Crystals with the rock-salt structure: Fermi velocity and bulk modulus

Let's start with the table. It has 6 crystals with the rock-salt structure, and the Fermi velocity and bulk modulus for each come from calculations with PBE+D3(BJ) in CP2K 2026.2.

<table>
<tr><th>crystal</th><th>mean Fermi velocity (×10⁵ m/s)</th><th>bulk modulus (GPa)</th></tr>
<tr><td>InAs</td><td>8.375</td><td>70</td></tr>
<tr><td>SnP</td><td>14.076</td><td>80</td></tr>
<tr><td>GaAs</td><td>9.668</td><td>79</td></tr>
<tr><td>SnC</td><td>6.525</td><td>125</td></tr>
<tr><td>AlAs</td><td>7.579</td><td>89</td></tr>
<tr><td>AlP</td><td>6.460</td><td>110</td></tr>
</table>

Now compare bulk modulus with Fermi velocity: crystals with a higher bulk modulus mostly have a lower Fermi velocity. Not every crystal fits, though. SnP has a bulk modulus of 80 GPa against 70 GPa for InAs, but its Fermi velocity, at 14.076 ×10⁵ m/s, is higher than the 8.375 ×10⁵ m/s of InAs.

For Fermi velocity, the two ends are SnP at 14.076 ×10⁵ m/s and AlP at 6.460 ×10⁵ m/s. If we go down the group in the series AlAs 7.579 ×10⁵ m/s, GaAs 9.668 ×10⁵ m/s, InAs 8.375 ×10⁵ m/s, the Fermi velocity changes direction along the way.